Table of mean nearest-neighbour distance, ionisation energy and net spin moment per atom for single layers that contain bromine

The table below lists the mean nearest-neighbour distance, ionisation energy and net spin moment per atom of 11 single layers that contain bromine, which I calculated with PBE in VASP.

\begin{tabular}{lrrr}
\hline
crystal & mean nearest-neighbour distance (Å) & ionisation energy (eV) & net moment per atom (μB) \\
\hline
LaGdBr6 & 2.8629 & 7.6 & 0.9 \\
MnBr2 & 2.7042 & 6.0 & 1.7 \\
CoNiBr4 & 2.5582 & 6.1 & 0.8 \\
NiBr2 & 2.5508 & 6.0 & 0.7 \\
CrGaBr6 & 2.5240 & 6.6 & 0.4 \\
CrAlBr6 & 2.5205 & 6.5 & 0.4 \\
CrBr3 & 2.5188 & 6.3 & 0.8 \\
CrSBr & 2.4317 & 5.9 & 1.0 \\
Cu2ReBr6 & 2.3947 & 5.6 & 0.3 \\
MnCu2Br6 & 2.3726 & 6.0 & 0.3 \\
VIBrO & 2.1546 & 5.7 & 0.2 \\
\hline
\end{tabular}

In general, the mean nearest-neighbour distance is larger where the net spin moment per atom is larger, though not in every case. The tendency does not hold for CrSBr and NiBr2. The net spin moment per atom of CrSBr is larger (1.0 μB, against 0.7 μB for NiBr2). Its mean nearest-neighbour distance is smaller (2.4317 Å, against 2.5508 Å). The smallest net spin moment per atom in this set is that of VIBrO (0.2 μB), and the largest is that of MnBr2 (1.7 μB).